## Crystals that contain gallium and their elastic constant C12 and Young's modulus

The table below lists the elastic constant C12 and Young's modulus of 14 crystals that contain gallium, as calculated with SevenNet-0 in SevenNet.

\begin{tabular}{lrrr}
\hline
crystal & structure & C12 (GPa) & Young's modulus (GPa) \\
\hline
YGa3N4 & Pm-3m & 139.26 & 262.0 \\
YGaN2 & P4/mmm & 119.09 & 251.6 \\
ScGa2InO6 & P-3m1 & 133.38 & 185.4 \\
AlGaCoRu & P4mm & 165.69 & 161.5 \\
GaInO3 & R3c & 140.89 & 157.3 \\
Hf4AlGaC2 & P-6m2 & 80.98 & 140.5 \\
Zr4AlGaC2 & P-6m2 & 79.89 & 116.4 \\
LuGa2Ni2C & I4/mmm & 138.67 & 114.2 \\
Al2Ga4SbN5 & P3m1 & 90.43 & 88.4 \\
AlGaIn3P5 & R3m & 44.77 & 72.9 \\
Ga3SbP2 & P3m1 & 42.26 & 59.2 \\
Gd2GaAu2Sb & P-6m2 & 107.29 & 51.5 \\
AlGaCdS4 & I-4 & 23.27 & 48.9 \\
GaIn2BiS6 & R3 & 65.93 & 42.7 \\
\hline
\end{tabular}

As the elastic constant C12 increases, the Young's modulus mostly increases too. Not every pair follows this pattern. For GaInO3 the elastic constant C12 is 140.89 GPa and for YGaN2 it is 119.09 GPa, so GaInO3 has the higher elastic constant C12, yet the Young's modulus of GaInO3, 157.3 GPa, is lower than the 251.6 GPa of YGaN2. The elastic constant C12 of YGa3N4, 139.26 GPa, lies close to that of LuGa2Ni2C, 138.67 GPa. The Young's modulus, however, is 262.0 GPa for YGa3N4 and 114.2 GPa for LuGa2Ni2C. Of the crystals in the table, 3 contain nitrogen. Their mean Young's modulus is 200.7 GPa, and that of the others 104.6 GPa. Of the crystals listed, YGa3N4 has the highest Young's modulus, 262.0 GPa, and GaIn2BiS6 the lowest, 42.7 GPa.